### Exercise: formation energy and volume per atom for a set of crystals that contain mercury

The table below lists the formation energy and volume per atom of 11 crystals that contain mercury, all calculated with PET-MAD-S 1.6 in UPET.

| crystal | formation energy (eV/atom) | volume per atom (Å³) |
|---|---|---|
| Cd3HgTe2SeS (P3m1) | -0.550 | 31.14 |
| CuHg (CsCl type) | 0.189 | 16.20 |
| Hg3SbP (Pmm2) | 0.329 | 27.53 |
| AgHgAsS3 (Cc) | -0.216 | 22.80 |
| BeHg2 (Amm2) | 0.329 | 21.10 |
| Ag2HgSiTe4 (I-42m) | -0.140 | 31.69 |
| Cs2HgS2 (Pbam) | -1.056 | 37.44 |
| Hg2TeSe (R-3m) | -0.078 | 26.13 |
| Mg4HgTe5 (R3m) | -0.909 | 34.11 |
| Zr3Ag3Hg2 (Pmm2) | -0.005 | 20.18 |
| Cd4HgTe4Se (Imm2) | -0.525 | 34.00 |

The volume per atom is largest for Cs2HgS2 (37.44 Å³) and smallest for CuHg (16.20 Å³). The volume per atom and the formation energy broadly move in opposite directions: the crystals with a larger volume per atom are, for the most part, those with a lower formation energy. This does not hold for every pair. Although the volume per atom of Hg3SbP (27.53 Å³) is larger than that of Zr3Ag3Hg2 (20.18 Å³), the formation energy of Hg3SbP is higher: 0.329 eV/atom against -0.005 eV/atom.